## Band gap, effective hole mass and volume per atom in a set of crystals that contain strontium

Here I report calculated band gap, effective hole mass and volume per atom for 12 crystals that contain strontium. All values come from LAK calculations carried out in VASP.

| crystal | structure | band gap (eV) | hole mass (mₑ) | volume per atom (Å³) |
|---|---|---|---|---|
| Sr3P2O8 | R-3m | 6.489 | 2.2 | 12.98 |
| BaSrHfTiO6 | F-43m | 3.012 | 1.3 | 13.54 |
| SrTi2PbO6 | P-6m2 | 2.184 | 2.3 | 13.87 |
| Sr2TiO4 | I4/mmm | 2.569 | 1.5 | 13.97 |
| BaSrZrHfO6 | F-43m | 4.113 | 1.3 | 14.67 |
| Sr2TaBiO6 | R-3 | 3.063 | 0.5 | 15.24 |
| SrMgS2 | R-3m | 3.360 | 0.6 | 22.58 |
| CsSrH3 | cubic perovskite | 3.340 | 0.9 | 23.15 |
| Sr4Se3S | Pm-3m | 2.933 | 0.5 | 30.73 |
| SrCa2AsBr3 | P4/mmm | 1.861 | 0.4 | 32.14 |
| SrPbPBr | Pmm2 | 0.391 | 1.1 | 42.67 |
| SrCaAsI | Pmm2 | 1.078 | 0.9 | 45.35 |

I observe a tendency for the volume per atom to decrease as the effective hole mass increases, with some exceptions. An exception is found for SrPbPBr and Sr2TaBiO6: the effective hole mass of SrPbPBr is larger (1.1 mₑ against 0.5 mₑ), yet its volume per atom is larger (42.67 Å³ against 15.24 Å³). The tendency fails as well for SrCaAsI against Sr4Se3S: the effective hole mass is larger for SrCaAsI (0.9 mₑ vs. 0.5 mₑ), but the volume per atom of SrCaAsI is larger (45.35 Å³ vs. 30.73 Å³).